## Computed maximum shift of a host atom, defect formation energy and outward shift of the neighbours for a set of point defects in crystals that contain tellurium

The following table reports the maximum shift of a host atom, defect formation energy and outward shift of the neighbours of 13 point defects in crystals that contain tellurium. All values were computed at the MACE-MPA-0 level with MACE 0.3.16.

```
crystal      crystal structure                                                              defect  max. shift of a host atom (Å)  defect formation energy (eV)  mean outward shift of neighbours (Å)
MgZn4Te5                   R3m                          Te vacancy (site 4 of 5), cell of 29 atoms                            1.4                          2.91                                 0.043
ZrTe5                        –         Te vacancy (next to 1 Te and 2 Zr), sheet, cell of 35 atoms                            1.4                          0.18                                -0.401
SnTe2                    Fd-3m                                        Sn vacancy, cell of 23 atoms                            1.3                          1.62                                -0.422
Cd5TeSe4                   R3m                          Se vacancy (site 1 of 4), cell of 29 atoms                            0.8                          2.68                                -0.295
ZrGeTe4                 Cmc2_1                                        Zr vacancy, cell of 35 atoms                            0.3                          3.99                                 0.021
GeBiSbTe4                    –  Ge-on-Te antisite (next to 3 Bi and 3 Sb), sheet, cell of 28 atoms                            0.3                          1.31                                -0.156
Ge2Sn4Te5Se               P3m1                          Sn vacancy (site 4 of 4), cell of 35 atoms                            0.2                          0.45                                 0.016
CdSnTeSe                   R3m                                 Sn-on-Se antisite, cell of 28 atoms                            0.1                          1.27                                 0.043
InSb3Te3Se3                  –            Te-on-Se antisite (site 1 of 3), sheet, cell of 20 atoms                            0.1                          0.30                                 0.040
Sc4Te3Se3                    –            Se-on-Te antisite (3-fold site), sheet, cell of 20 atoms                            0.1                         -0.70                                -0.040
Hf2SiGeTe2               P-4m2                                 Si-on-Te antisite, cell of 24 atoms                            0.0                          1.60                                -0.009
ZnTe               zinc blende                                 Zn-on-Te antisite, cell of 32 atoms                            0.0                          3.73                                 0.034
Cd4HgTe4Se                Imm2                  Hg-on-Cd antisite (next to 4 Te), cell of 30 atoms                            0.0                          0.61                                 0.009
```

The defect formation energy ranges from -0.70 eV for the Se-on-Te antisite in Sc4Te3Se3 to 3.99 eV for the Zr vacancy in ZrGeTe4. We find no systematic dependence of the defect formation energy on the outward shift of the neighbours among these crystals. Those 6 crystals that contain selenium show a mean defect formation energy of 0.77 eV, whereas the others show 2.19 eV.